### Films that contain iron and their calculated work function, mean nearest-neighbour distance and net spin moment per atom

Listed below are the calculated work function, mean nearest-neighbour distance and net spin moment per atom of 15 films that contain iron. All values come from PBEsol calculations carried out in the unnamed plane-wave code.

<table>
<tr><th>crystal</th><th>crystal structure</th><th>film</th><th>work function (eV)</th><th>mean nearest-neighbour distance (Å)</th><th>net moment per atom (μB)</th></tr>
<tr><td>Fe5Ni(010)</td><td>Cmmm</td><td>3.9 Å</td><td>4.975</td><td>2.3810</td><td>2.344</td></tr>
<tr><td>Fe2Co(010)</td><td>–</td><td>8 Å, Fe at the surface</td><td>5.011</td><td>2.3887</td><td>2.320</td></tr>
<tr><td>Fe6Co5Ni(010)</td><td>Cmmm</td><td>11.9 Å</td><td>4.936</td><td>2.3897</td><td>2.150</td></tr>
<tr><td>EuFe2As2(101)</td><td>I4/mmm</td><td>3.7 Å</td><td>4.495</td><td>2.4178</td><td>2.106</td></tr>
<tr><td>FeCo2(001)</td><td>Cmcm</td><td>4.1 Å</td><td>5.078</td><td>2.3356</td><td>2.002</td></tr>
<tr><td>MnFe2(10-10)</td><td>P-3m1</td><td>13.6 Å</td><td>4.157</td><td>2.3585</td><td>1.831</td></tr>
<tr><td>Fe2Ni3(10-11)</td><td>R-3m</td><td>4.3 Å</td><td>4.744</td><td>2.3151</td><td>1.546</td></tr>
<tr><td>FeCo4Ni4(001)</td><td>I4/mmm</td><td>3.5 Å</td><td>4.855</td><td>2.3602</td><td>1.445</td></tr>
<tr><td>CrFe2(10-10)</td><td>P-3m1</td><td>10.3 Å</td><td>4.526</td><td>2.3606</td><td>1.301</td></tr>
<tr><td>FeNiCu(11-20)</td><td>P3m1</td><td>3.7 Å</td><td>4.394</td><td>2.3636</td><td>1.175</td></tr>
<tr><td>Fe3Ge2(11-20)</td><td>P-6m2</td><td>5.9 Å</td><td>4.786</td><td>2.3571</td><td>1.120</td></tr>
<tr><td>FeCoB(110)</td><td>Fmmm</td><td>3.6 Å</td><td>4.513</td><td>1.9567</td><td>1.110</td></tr>
<tr><td>Fe2Si(11-20)</td><td>P-3m1</td><td>5.8 Å</td><td>4.952</td><td>2.3455</td><td>1.060</td></tr>
<tr><td>AlGaFe3(10-11)</td><td>R-3m</td><td>8.3 Å</td><td>4.383</td><td>2.3843</td><td>1.057</td></tr>
<tr><td>FeRu4(10-10)</td><td>–</td><td>12 Å, Fe at the surface</td><td>4.885</td><td>2.5737</td><td>0.450</td></tr>
</table>

Knowing the mean nearest-neighbour distance of a crystal in this table gives no clear indication of its net spin moment per atom. The mean nearest-neighbour distance ranges from 1.9567 Å for FeCoB(110) to 2.5737 Å for FeRu4(10-10).